**Calculated values of density, volume per atom and minimum optical phonon frequency, crystals that contain tellurium**

The following 13 crystals that contain tellurium were calculated with SevenNet-0 in SevenNet 0.13.0. The table gives their density, volume per atom and minimum optical phonon frequency.

\begin{tabular}{lrrr}
\hline
crystal & density (g/cm³) & volume per atom (Å³) & min. optical phonon at Γ (cm⁻¹) \\
\hline
Zn3Te2Se (P3m1) & 5.32 & 27.57 & 24 \\
MgSnTeSe (Ima2) & 4.99 & 29.08 & -50 \\
Al2CdTe2Se2 (C2) & 4.62 & 29.73 & 52 \\
ZnGeTe2 (R-3m) & 6.37 & 25.61 & -60 \\
Cd6TeSeS4 (P3m1) & 4.92 & 28.37 & 20 \\
Sb4TeSO4 (Cmmm) & 6.63 & 17.80 & -135 \\
In2TeS (R-3m) & 5.93 & 27.27 & -110 \\
BaMgCdTeO6 (F-43m) & 6.29 & 13.13 & -210 \\
Mg2HgTe2Se (P3m1) & 4.93 & 32.74 & 30 \\
Sc2GeTe2S2 (I-4m2) & 4.59 & 24.89 & -166 \\
InCu2BTe4 (I-4) & 5.99 & 26.44 & 46 \\
ZnCdTeSe (P3m1) & 5.37 & 29.73 & 40 \\
Zr2TeN (P4/mmm) & 7.00 & 19.21 & -295 \\
\hline
\end{tabular}

The minimum optical phonon frequency ranges from -295 cm⁻¹ for Zr2TeN to 52 cm⁻¹ for Al2CdTe2Se2. In general, a higher minimum optical phonon frequency goes with a larger volume per atom in this table. Compare InCu2BTe4 and MgSnTeSe: the minimum optical phonon frequency is 46 cm⁻¹ for InCu2BTe4 and -50 cm⁻¹ for MgSnTeSe, so InCu2BTe4 has the higher minimum optical phonon frequency. Its volume per atom is nevertheless smaller, at 26.44 Å³ against 29.08 Å³. Negative entries in the phonon table denote imaginary frequencies. Their presence shows that the structure is not stable in this form.